## Elastic constant C33 and elastic constant C11 of crystals that contain lanthanum from calculation

Here you find 13 crystals that contain lanthanum with their elastic constant C33 and elastic constant C11, each calculated with SevenNet-l3i5 in SevenNet 0.13.0.

| crystal | structure | C33 (GPa) | C11 (GPa) |
|---|---|---|---|
| KLaTa2O6 | P4/mmm | 386.84 | 339.28 |
| LaLuAl2O6 | P4/mmm | 322.56 | 316.15 |
| LaTa2CuO7 | I-4m2 | 117.81 | 291.84 |
| NaLaIrO4 | I4mm | 228.73 | 241.12 |
| LaCo3Si2 | P6/mmm | 278.18 | 221.60 |
| La2MgSiO6 | R-3 | 309.44 | 199.28 |
| LaYFe2O6 | P-3m1 | 205.42 | 187.65 |
| La2ZrS2N2 | P-6m2 | 250.82 | 174.13 |
| LaScTaNbO8 | I-4 | 174.29 | 157.67 |
| LaZn2B | P6_222 | 103.39 | 90.42 |
| La2In8Co | P4/mmm | 74.95 | 82.69 |
| LaMg7 | P4/mmm | 35.25 | 56.25 |
| LaAlGa2S6 | P4/mmm | 94.61 | 36.71 |

KLaTa2O6 has the highest elastic constant C11 in the table, 339.28 GPa, and LaAlGa2S6 has the lowest, 36.71 GPa. Sort the table by elastic constant C33, and the elastic constant C11 mostly increases along with it. The tendency breaks for La2ZrS2N2 and LaTa2CuO7. With 250.82 GPa against 117.81 GPa, the elastic constant C33 of La2ZrS2N2 is higher, yet its elastic constant C11 (174.13 GPa) is lower than that of LaTa2CuO7 (291.84 GPa). Another exception appears for La2MgSiO6 and NaLaIrO4. The elastic constant C33 of La2MgSiO6 is higher than that of NaLaIrO4, at 309.44 GPa versus 228.73 GPa, but La2MgSiO6 has a lower elastic constant C11: 199.28 GPa compared with 241.12 GPa. The mean elastic constant C11 is 247.57 GPa for the 7 crystals that contain oxygen and 110.30 GPa for the rest.